Table contents: density and volume per atom of 6 crystals that contain copper, from LDA+U calculations performed with Quantum ESPRESSO 7.5. The mean atomic mass column is obtained from composition alone, not from the calculations.

| crystal | structure | density (g/cm³) | mean atomic mass (u) | volume per atom (Å³) |
|---|---|---|---|---|
| CuBr | zinc blende | 5.5 | 71.72 | 21.599 |
| GaCuSe2 | I-42d | 5.7 | 72.80 | 21.044 |
| Ga2CuAgSe4 | I-4 | 5.8 | 78.34 | 22.239 |
| AlCuTe2 | P3m1 | 5.3 | 86.43 | 26.892 |
| CuI | zinc blende | 6.1 | 95.22 | 25.871 |
| TaCu3As2I2 | Cmm2 | 6.9 | 96.90 | 23.474 |

The volume per atom ranges from 21.044 Å³ for GaCuSe2 to 26.892 Å³ for AlCuTe2. Crystals with a larger volume per atom tend to have a higher mean atomic mass. AlCuTe2 deviates from this trend: its volume per atom (26.892 Å³) exceeds that of TaCu3As2I2 (23.474 Å³), yet its mean atomic mass (86.43 u) is lower than that of TaCu3As2I2 (96.90 u).